Using VASP at the OFR2 level, the effective hole mass, minimum direct gap and formation energy were computed for 8 crystals of four elements, and the table below reports them. The mean atomic mass is not a calculated result. It follows directly from the chemical formula.

```json
[
  {"crystal": "InCd2AgSe4", "structure": "I-42m", "hole mass (mₑ)": 0.145, "minimum direct gap (eV)": 0.37, "mean atomic mass (u)": 95.4, "formation energy (eV/atom)": -0.5612},
  {"crystal": "GaCd2AgSe4", "structure": "I-42m", "hole mass (mₑ)": 0.213, "minimum direct gap (eV)": 0.59, "mean atomic mass (u)": 89.8, "formation energy (eV/atom)": -0.5665},
  {"crystal": "Zr4PdPt3Ge4", "structure": "P-43m", "hole mass (mₑ)": 0.414, "minimum direct gap (eV)": 1.04, "mean atomic mass (u)": 112.3, "formation energy (eV/atom)": -1.0102},
  {"crystal": "KMg4As2P", "structure": "P4/mmm", "hole mass (mₑ)": 0.635, "minimum direct gap (eV)": 1.42, "mean atomic mass (u)": 39.6, "formation energy (eV/atom)": -0.6934},
  {"crystal": "CsMg4As2P", "structure": "P4/mmm", "hole mass (mₑ)": 1.080, "minimum direct gap (eV)": 1.43, "mean atomic mass (u)": 51.4, "formation energy (eV/atom)": -0.7326},
  {"crystal": "RbMg4As2P", "structure": "P4/mmm", "hole mass (mₑ)": 0.742, "minimum direct gap (eV)": 1.46, "mean atomic mass (u)": 45.4, "formation energy (eV/atom)": -0.7102},
  {"crystal": "Ba2TaAsO6", "structure": "Fm-3m", "hole mass (mₑ)": 0.318, "minimum direct gap (eV)": 2.25, "mean atomic mass (u)": 62.7, "formation energy (eV/atom)": -2.5771},
  {"crystal": "LaLuAl2O6", "structure": "P4/mmm", "hole mass (mₑ)": 0.827, "minimum direct gap (eV)": 3.51, "mean atomic mass (u)": 46.4, "formation energy (eV/atom)": -3.3131}
]
```

Looking at the effective hole mass column, CsMg4As2P stands at the top with 1.080 mₑ, whereas InCd2AgSe4, at 0.145 mₑ, has the smallest effective hole mass of the table. Across the table, crystals with a larger effective hole mass mostly have a larger minimum direct gap as well, although the link is not strict. Not every pair fits the tendency. The effective hole mass of KMg4As2P (0.635 mₑ) is larger than that of Ba2TaAsO6 (0.318 mₑ), but the minimum direct gap of KMg4As2P, 1.42 eV, is smaller than the 2.25 eV found for Ba2TaAsO6.